# Results: mean nearest-neighbour distance and surface energy of films that contain calcium

For 11 films that contain calcium, the mean nearest-neighbour distance and surface energy were computed with SevenNet-0 using SevenNet, and the results are collected in the following table.

```
crystal,crystal structure,film,mean nearest-neighbour distance (Å),surface energy (J/m²)
CaBe2Ge2(100),P4/nmm,8.1 Å,2.478,0.668
CaHfO2F2(11-20),R3m,5.5 Å,2.062,0.615
CaSO4(100),Cmcm,7.0 Å,1.634,0.235
SrCaCdPt2(010),Imm2,8.8 Å,2.801,0.726
CaSi2(11-20),R-3m,5.7 Å,2.606,0.824
Ca2CuO3(100),Immm,9.7 Å,2.032,1.200
KCaCO3F(11-20),P-6m2,12.9 Å,1.784,0.447
CaMnSi(100),P4/nmm,3.9 Å,2.538,1.018
CaLaAlO4(100),I4mm,5.6 Å,2.016,1.294
CaGe2(11-20),R-3m,8.0 Å,2.691,0.564
CaI2(001),Pnnm,6.8 Å,3.046,0.250
```

No clear relation between surface energy and mean nearest-neighbour distance is apparent in this table. The mean nearest-neighbour distances range from 1.634 Å for CaSO4(100) to 3.046 Å for CaI2(001).